A table of surface energy, mean nearest-neighbour distance and work function for films that contain carbon

Collected here are the surface energy, mean nearest-neighbour distance and work function of 10 films that contain carbon, as obtained from PBE calculations in Quantum ESPRESSO.

```
crystal           crystal structure    film  surface energy (J/m²)  mean nearest-neighbour distance (Å)  work function (eV)
Fe3C2(110)                   I4/mmm   6.0 Å                  0.708                                 1.88               4.946
NbC(001)                  rock salt  11.2 Å                  1.421                                 2.19               3.710
TaNb2C3(010)                   Immm   9.0 Å                  1.469                                 2.14               3.524
Hf2TiCN2(010)                  Imm2   4.5 Å                  1.593                                 2.16               2.596
Nb4CN2(100)                  I4/mmm   8.9 Å                  1.607                                 2.13               3.346
HfTiC2(010)                    Pmmn   6.8 Å                  1.640                                 2.19               4.145
Hf2TaC3(001)                 I4/mmm  20.6 Å                  1.655                                 2.24               3.413
Hf2Ti2CN3(11-20)               R-3m   7.8 Å                  2.811                                 2.10               3.346
TaNbC2(11-20)                  R-3m   9.5 Å                  3.102                                 2.17               3.903
ZrHfC2(11-20)                  R-3m   8.3 Å                  3.409                                 2.25               3.646
```

Of all the entries, Fe3C2(110) reaches the largest work function and Hf2TiCN2(010) the smallest work function, at 4.946 eV and 2.596 eV respectively. Judging from these values, surface energy and work function are not related in any evident manner. Averaged over the 3 crystals that contain nitrogen, the work function is 3.096 eV. For the remaining crystals the mean is 3.898 eV.